This report covers 13 crystals of space group C2. Their refractive index, volume per atom and minimum direct gap were obtained from PBEsol calculations carried out in VASP and are given in the following table.

```
crystal     long-wavelength refractive index  volume per atom (Å³)  minimum direct gap (eV)
HfTiSe2S2                               2.66                27.434                     1.66
InPSe2S2                                2.64                25.598                     1.86
GaPSe2S2                                2.62                23.728                     1.81
ZrHfSe2S2                               2.46                30.101                     1.95
ZrSi3Ge2N8                              2.45                10.961                     1.85
AlBN2                                   2.24                 8.896                     2.60
V2ZnO6                                  2.17                13.075                     2.52
KLiNb2O6                                2.01                13.767                     3.67
KLiTa2O6                                1.94                13.773                     4.34
ScInSi2O7                               1.88                11.795                     3.59
B3BiO6                                  1.87                11.591                     4.34
Ti3GeO8                                 1.71                23.393                     3.56
Na3LiAl4O8                              1.63                12.149                     3.81
```

Crystals with a higher refractive index tend to have a smaller minimum direct gap, although the relation is not strict. One departure from the trend concerns KLiTa2O6 and Ti3GeO8. With a refractive index of 1.94, KLiTa2O6 lies above Ti3GeO8 at 1.71, but its minimum direct gap, 4.34 eV, is larger than that of Ti3GeO8, 3.56 eV. The refractive index ranges from 1.63 for Na3LiAl4O8 to 2.66 for HfTiSe2S2.